Calculated Debye temperature, shear modulus and mean nearest-neighbour distance of crystals that contain antimony

For 9 crystals that contain antimony, the Debye temperature, shear modulus and mean nearest-neighbour distance were calculated with PET-OMat-S using UPET, and the values are given below.

```
crystal            structure  elastic Debye temperature (K)  shear modulus (GPa)  mean nearest-neighbour distance (Å)
AlGa3Sb2P2                Cm                          318.3                35.65                                2.473
GdNiSb          half-Heusler                          298.0                54.47                                2.773
AlInBSb3                  Cc                          260.9                29.42                                2.471
Al3Ga3Bi2SbAs3            Cm                          255.9                28.89                                2.556
Ni3Sb4                  C2/m                          232.8                28.50                                2.603
LaAgSb2               P4/nmm                          228.3                32.33                                3.057
InBSb2                 P-4m2                          219.8                22.32                                2.495
Na3SbSe2S2              Fmm2                          182.2                 8.75                                2.615
ZnCdSb4                 F222                          171.7                15.75                                2.802
```

Where the shear modulus is higher, the Debye temperature is mostly higher too. This tendency is not followed by LaAgSb2 and Al3Ga3Bi2SbAs3. Although LaAgSb2 has the higher shear modulus (32.33 GPa, compared with 28.89 GPa for Al3Ga3Bi2SbAs3), its Debye temperature of 228.3 K is lower than the 255.9 K of Al3Ga3Bi2SbAs3.